On the density and volume per atom of crystals of space group Pm that contain selenium

Calculations with rVV10 in the unnamed code yield the density and volume per atom of 10 crystals of space group Pm that contain selenium, which the table collects.

| crystal | density (g/cm³) | volume per atom (Å³) |
|---|---|---|
| GePb3Se4 | 6.80 | 30.851 |
| CrMoSe6 | 4.43 | 29.110 |
| SnPbSeS | 6.41 | 28.306 |
| Ge4Sn4TeSe7 | 5.42 | 27.665 |
| Ge2SnPbSe4 | 5.99 | 27.276 |
| Ge2Sn2Se3S | 5.16 | 26.233 |
| Ge4TeSe2S | 4.90 | 25.773 |
| W3MoTe4Se4 | 8.13 | 25.082 |
| As3PSe6 | 4.95 | 24.488 |
| Ge4TeSeO2 | 4.93 | 22.277 |

The largest volume per atom in the table belongs to GePb3Se4, the smallest volume per atom to Ge4TeSeO2. Knowing the volume per atom of a crystal here says little about its density. The density of a crystal follows from two quantities, the mean atomic mass and the volume per atom, as their quotient. Expressed in u and Å³, this quotient is multiplied by 1.6605 to obtain g/cm³. A mean volume per atom of 28.811 Å³ is found for the 3 crystals that contain lead, compared with 25.804 Å³ for the rest.